This table gathers calculated work function and surface energy for 10 films that contain lanthanum. The calculations were done in VASP with r2SCAN.

| crystal | crystal structure | film | work function (eV) | surface energy (J/m²) |
|---|---|---|---|---|
| LaBiTe2O(110) | P4/nmm | 6.4 Å | 3.5 | 0.558 |
| Ac3La(111) | Cu3Au type | 6.3 Å | 3.1 | 0.603 |
| LaTe(110) | rock salt | 9.0 Å | 2.8 | 0.769 |
| LaAu(010) | Cmcm | 22.7 Å | 2.7 | 0.776 |
| LaSe(110) | rock salt | 6.4 Å | 2.3 | 0.937 |
| LaAlSi2(11-20) | P-3m1 | 6.2 Å | 3.8 | 0.967 |
| LaAsTe(010) | Pnma | 6.2 Å | 4.1 | 1.014 |
| La2Ni2Sn(100) | P4/mbm | 3.7 Å | 2.3 | 1.074 |
| LaGa2(001) | Imma | 4.2 Å | 2.9 | 1.163 |
| LaNi2Si(11-20) | R-3m | 8.0 Å | 3.6 | 1.528 |

The surface energy spans from 0.558 J/m² for LaBiTe2O(110) to 1.528 J/m² for LaNi2Si(11-20). In this table the work function and the surface energy are not related in any clear way.